# Data set of point defects in crystals that contain oxygen: maximum gap near the Fermi level and maximum atomic spin moment

The maximum gap near the Fermi level and maximum atomic spin moment listed here for 13 point defects in crystals that contain oxygen are calculated values. We obtained them with GAM in VASP 6.6.1. All crystal structures were first relaxed with r2SCAN, and the calculations were then done on those structures.

```
crystal,crystal structure,defect,max. gap near the Fermi level (eV),max. spin moment of an atom (μB)
SiO2,C2/c,"Yb-doped, cell of 36 atoms",4.86,0.73
BaAl2O4,P6_322,"Zn-doped, cell of 42 atoms",3.74,0.14
CaWO4,I4_1/a,"Sc-doped, cell of 48 atoms",3.63,0.30
In2Si2O7,C2/m,"Hg-doped, cell of 33 atoms",2.57,0.14
Sc3Al3WO12,R3,"O interstitial, cell of 39 atoms",2.48,0.75
CaAl2O4,P2_1/m,3.12% P,2.38,0.33
YTaO4,P2/c,"Mo-doped, cell of 24 atoms",2.15,0.83
Ga4CdO7,C2/c,"Hg-doped, cell of 24 atoms",1.56,0.41
GeO2,Pbcn,"Co-doped, cell of 24 atoms",1.28,3.03
Ta2NiO6,P4_2/mnm,"Al-doped, cell of 36 atoms",0.59,1.40
TiVO3,R3c,"O vacancy, cell of 39 atoms",0.36,2.29
MnNiHO3,Cmc2_1,"Ni vacancy, cell of 23 atoms",0.31,3.66
Bi2SeO2,I4/mmm,3.85% Ru,0.26,3.41
```

The mean maximum atomic spin moment is 0.41 μB among the 3 crystals that contain aluminium and 1.62 μB among the others. The maximum atomic spin moment and the maximum gap near the Fermi level mostly move in opposite directions: a larger maximum atomic spin moment usually comes with a smaller maximum gap near the Fermi level. Yb-doped SiO2 and Hg-doped In2Si2O7 are an example where the tendency fails: the maximum atomic spin moment of Yb-doped SiO2 is larger (0.73 μB against 0.14 μB), and still its maximum gap near the Fermi level, 4.86 eV, is larger than the 2.57 eV found for Hg-doped In2Si2O7.